I calculated the density and volume per atom of 11 crystals of 5 elements with PET-OMat-S, using UPET, and the table lists the results. Unlike the other columns, the mean atomic mass comes from the formula and not from any calculation.

| crystal | density (g/cm³) | volume per atom (Å³) | mean atomic mass (u) |
|---|---|---|---|
| Sc2Al2GaInN6 (C2) | 5.4 | 10.5 | 34.4 |
| Mn4Fe3Co4Ni4Cu (I4mm) | 8.1 | 11.8 | 57.6 |
| SrCaTaFeO6 (F-43m) | 6.2 | 12.3 | 46.0 |
| MnAl5Co2NiPt (Pm) | 7.5 | 12.5 | 56.1 |
| NaTiSnBiO6 (R3) | 6.5 | 12.7 | 49.5 |
| HfSiGe3SnN8 (Pm) | 5.7 | 13.7 | 46.8 |
| Ti2PdPtSiGe (Pmm2) | 7.9 | 17.4 | 83.0 |
| AlGa2InAsP3 (Imm2) | 4.1 | 22.9 | 56.1 |
| La2AlInSiGe (Imm2) | 5.8 | 24.7 | 86.7 |
| AlGa10InSb8As4 (P1) | 5.2 | 28.3 | 88.0 |
| Ag2HgGeTe3Se (Ama2) | 6.2 | 31.8 | 118.8 |

The volume per atom ranges from 10.5 Å³ for Sc2Al2GaInN6 to 31.8 Å³ for Ag2HgGeTe3Se. I see a general tendency for the volume per atom to be larger in crystals whose mean atomic mass is higher. The tendency does not hold for Mn4Fe3Co4Ni4Cu and HfSiGe3SnN8: with 57.6 u the mean atomic mass of Mn4Fe3Co4Ni4Cu is higher than the 46.8 u of HfSiGe3SnN8, while the volume per atom of Mn4Fe3Co4Ni4Cu, 11.8 Å³, is smaller than that of HfSiGe3SnN8, 13.7 Å³.